**Table of band gaps for crystals of space group R-3m**

Calculations with PBE+D2 in Quantum ESPRESSO 7.5 give the band gaps of the 11 crystals of space group R-3m shown in the table. Structural relaxation was carried out separately, with PBE, prior to these calculations. Note on the columns: the mean atomic mass is obtained from the formula, not from the calculations.

| crystal | band gap (eV) | mean atomic mass (u) |
|---|---|---|
| NaScO2 | 4.0 | 24.99 |
| ScAlN2 | 0.8 | 24.99 |
| Si3Ge3N8 | 1.7 | 29.59 |
| GaAlN2 | 2.2 | 31.18 |
| ScGaN2 | 1.5 | 35.67 |
| ScInN2 | 1.9 | 46.95 |
| Sr2NF | 1.5 | 52.06 |
| Sr2NCl | 1.9 | 56.17 |
| Sr2BrN | 1.8 | 67.29 |
| Sr2IN | 1.8 | 79.04 |
| In2AsP | 0.0 | 83.88 |

Within this set, the mean atomic mass does not follow the band gap in any clear way. At one end of the band gap range stands NaScO2 with 4.0 eV. At the other end stands In2AsP with 0.0 eV.